### Table of band gap and formation energy for crystals that contain zinc

The table lists the band gap and formation energy of 12 crystals that contain zinc, as calculated with LDA in Quantum ESPRESSO. The mean atomic mass is derived from the chemical formula rather than from the calculations.

| crystal | structure | mean atomic mass (u) | band gap (eV) | formation energy (eV/atom) |
|---|---|---|---|---|
| ZnSe | NiAs type | 72.2 | 0.00 | -0.3831 |
| TiZn6W | P4/mmm | 78.0 | 0.00 | -0.0982 |
| Sc2ZnCd | Heusler | 66.9 | 0.00 | -0.3555 |
| ZnGeN2 | R3m | 41.5 | 0.00 | -0.3134 |
| MnZnTe2 | R3m | 93.9 | 0.00 | 0.0140 |
| NaZn2Al2 | I4/mmm | 41.5 | 0.00 | 0.0784 |
| MgZn3PbS5 | R3m | 58.8 | 0.68 | -0.8606 |
| Li4Zn4AsP3 | P-43m | 38.1 | 0.81 | -0.5665 |
| MgZn3HgS5 | R3m | 58.1 | 0.89 | -0.8602 |
| MgZnO2 | P4/mmm | 30.4 | 1.78 | -2.3373 |
| Zn2GeS4 | I-42m | 47.4 | 2.28 | -0.6850 |
| Mg4ZnCdO6 | P2/m | 30.9 | 2.63 | -2.4783 |

Crystals with a higher formation energy mostly have a smaller band gap. One exception is given by Zn2GeS4 and MgZn3PbS5, with values of formation energy of -0.6850 eV/atom and -0.8606 eV/atom and values of band gap of 2.28 eV and 0.68 eV. Here the crystal with the higher formation energy, Zn2GeS4, has the larger band gap.

Calculations of this kind leave open whether all of these crystals can be made, and some of them exist only on paper.